### Longitudinal speed of sound, elastic constant C12 and maximum zone-centre phonon frequency without LO shift of crystals of three elements

Collected here are 15 crystals of three elements together with their longitudinal speed of sound, elastic constant C12 and maximum zone-centre phonon frequency without LO shift, as calculated in UPET with PET-OMat-S.

| crystal | structure | longitudinal speed of sound (km/s) | C12 (GPa) | max. phonon at Γ, no LO shift (cm⁻¹) |
|---|---|---|---|---|
| TaNb2C3 | P-3m1 | 7.24 | 171.66 | 619.9 |
| AlPtMo6 | Pm-3 | 5.62 | 143.10 | 333.0 |
| Co2Ni2Ag | R-3m | 5.20 | 132.84 | 280.9 |
| ZrTiC2 | P-3m1 | 8.73 | 118.10 | 680.0 |
| Al4Ni3Ru | P4/mmm | 6.68 | 117.59 | 418.1 |
| YIn2Ru3 | P6/mmm | 4.50 | 116.79 | 261.0 |
| MnCo6O8 | Fm-3m | 6.31 | 106.16 | 528.4 |
| Y2NiSi3 | P-6m2 | 5.65 | 98.42 | 440.0 |
| LiCu4S4 | P-3m1 | 4.06 | 70.15 | 432.6 |
| ScInN2 | P-4m2 | 6.06 | 63.15 | 567.0 |
| ThAl8Fe4 | I4/mmm | 6.35 | 55.23 | 348.5 |
| TaSi3Ge4 | P-43m | 4.58 | 54.47 | 353.8 |
| ScCuSe2 | I-42d | 3.97 | 51.57 | 272.5 |
| Ga4InP5 | R3m | 5.58 | 41.46 | 372.0 |
| Ga2SbAs | P-4m2 | 4.28 | 18.36 | 230.7 |

Crystals with a higher maximum zone-centre phonon frequency without LO shift tend to have a higher longitudinal speed of sound as well. LiCu4S4 and AlPtMo6 provide a counterexample. The maximum zone-centre phonon frequency without LO shift of LiCu4S4 is higher (432.6 cm⁻¹ against 333.0 cm⁻¹), but the longitudinal speed of sound of LiCu4S4 is lower (4.06 km/s against 5.62 km/s). Of the crystals in the table, ZrTiC2 has the highest maximum zone-centre phonon frequency without LO shift, at 680.0 cm⁻¹, while Ga2SbAs has the lowest, at 230.7 cm⁻¹.